**Films that contain oxygen: electron affinity and band gap**

The table below covers 6 films that contain oxygen. For each one it gives the electron affinity and band gap as I computed them with PBE+D3(BJ) in SIESTA. All geometries had been relaxed with PBEsol before I ran these calculations.

\begin{tabular}{lrrrr}
\hline
crystal & crystal structure & film & electron affinity (eV) & band gap (eV) \\
\hline
La2S2O(010) & Pnma & 6.1 Å & 2.64 & 2.0 \\
LiAlO2(11-20) & R-3m & 14.0 Å & 2.12 & 3.7 \\
CdO(10-10) & wurtzite & 6.3 Å & 5.15 & 0.7 \\
SnO2(0001) & P3\_121 & 8.3 Å & 5.44 & 1.8 \\
Bi2SeO2(101) & I4/mmm & 7.4 Å & 2.91 & 1.7 \\
GaInO3(10-10) & P6\_3/mmc & 5.8 Å & 4.83 & 1.4 \\
\hline
\end{tabular}

I see a tendency for a larger band gap to come with a smaller electron affinity, with a few entries that don't follow it. One case that doesn't fit is SnO2(0001) compared with GaInO3(10-10). The band gap of SnO2(0001) is 1.8 eV and that of GaInO3(10-10) is 1.4 eV, but the electron affinity of SnO2(0001) (5.44 eV) is larger than the 4.83 eV of GaInO3(10-10).